Below are calculated values of the surface energy, work function, mean nearest-neighbour distance and band gap for 8 films that contain magnesium. The method is PBE, and the program is VASP 6.6.1.

\begin{tabular}{lrrrrrr}
\hline
crystal & crystal structure & film & surface energy (J/m²) & work function (eV) & mean nearest-neighbour distance (Å) & band gap (eV) \\
\hline
Ca2MgPdPt(100) & Imm2 & 4.3 Å & 0.8 & 3.22 & 2.70 & 0.000 \\
MgB2(11-20) & P6/mmm & 4.6 Å & 2.5 & 4.29 & 1.91 & 0.000 \\
Mg4ZnPd(100) & C2/m & 20.2 Å & 0.7 & 3.21 & 2.77 & 0.000 \\
MgZnO2(010) & Cmmm & 7.9 Å & 3.0 & 5.07 & 1.91 & 0.000 \\
Mg2SiSnN4(100) & I-4 & 7.1 Å & 2.8 & 5.39 & 1.86 & 0.000 \\
Mg2Ag5(001) & C2/m & 19.8 Å & 1.0 & 3.97 & 2.88 & 0.000 \\
MgPtO2(11-20) & R-3m & 7.4 Å & 0.8 & 4.41 & 1.95 & 0.000 \\
MgAl2(100) & Cmcm & 6.2 Å & 0.9 & 4.12 & 2.88 & 0.000 \\
\hline
\end{tabular}

In most cases, a larger work function goes with a higher surface energy. The tendency fails for MgPtO2(11-20) and Mg2Ag5(001). Of the two, MgPtO2(11-20) has the larger work function, with 4.41 eV against 3.97 eV. But the surface energy of MgPtO2(11-20) is lower: 0.8 J/m² against 1.0 J/m². At the top of the range in surface energy stands MgZnO2(010), with 3.0 J/m². At the bottom stands Mg4ZnPd(100), with 0.7 J/m².